### Crystals that contain sulfur: elastic constant C13, shear modulus and Poisson's ratio

The values of elastic constant C13, shear modulus and Poisson's ratio in the table come from PET-MAD-S 1.6 calculations in UPET on 8 crystals that contain sulfur.

```
crystal       structure  C13 (GPa)  shear modulus (GPa)  Poisson's ratio
Cd3HgTe2S2         P3m1         33                   11           0.3878
Pb3TeSeS           P3m1         37                   23           0.2860
MgZnCd2S4          P3m1         43                   20           0.3564
Cd8Te4Se3S         P3m1         30                   13           0.3644
ZrTiCS              R3m         99                  109           0.2230
In2CuSbS2         I-4m2         48                   21           0.3387
ZnCd2S3           I-4m2         57                   20           0.3564
CuAg3Ge4P4S4        R3m         46                   30           0.3105
```

Of all entries, Cd3HgTe2S2 has the highest Poisson's ratio, at 0.3878, and ZrTiCS has the lowest, at 0.2230. A higher Poisson's ratio tends to go with a lower shear modulus in this set. CuAg3Ge4P4S4 and Pb3TeSeS run against this tendency: CuAg3Ge4P4S4 has the higher Poisson's ratio of the two (0.3105 against 0.2860), yet its shear modulus, 30 GPa, is higher than that of Pb3TeSeS, 23 GPa. The mean Poisson's ratio reaches 0.3662 among the 4 crystals that contain cadmium and 0.2895 among the rest.